Computed maximum gap near the Fermi level and maximum atomic spin moment of selected point defects in crystals that contain manganese

This table holds calculated maximum gap near the Fermi level and maximum atomic spin moment for 6 point defects in crystals that contain manganese. The calculations were done in VASP 6.6.1 at the r2SCAN+rVV10 level. We took the crystal structures from an earlier relaxation with r2SCAN.

```
crystal  crystal structure                            defect  max. gap near the Fermi level (eV)  max. spin moment of an atom (μB)
MnF2              P4_2/mnm        Fe-doped, cell of 24 atoms                               1.368                               4.6
MnCO3                 R-3c      Mn vacancy, cell of 39 atoms                               2.076                               4.6
MgMnO2              P2_1/m  O interstitial, cell of 33 atoms                               2.121                               4.5
Mn3WO6                 R-3        Ta-doped, cell of 40 atoms                               1.027                               4.4
K2MnS2                Ibam                            25% As                               1.037                               4.2
Li2MnN2              P-3m1                           4.17% C                               0.698                               3.0
```

The maximum gap near the Fermi level ranges from 0.698 eV for Li2MnN2 with 4.17% C to 2.121 eV for the O interstitial in MgMnO2. In most cases, the crystals with a larger maximum gap near the Fermi level are also those with a larger maximum atomic spin moment. Compare the O interstitial in MgMnO2 with Fe-doped MnF2. The maximum gap near the Fermi level of the O interstitial in MgMnO2 is larger (2.121 eV against 1.368 eV), while its maximum atomic spin moment is smaller (4.5 μB against 4.6 μB), contrary to the tendency.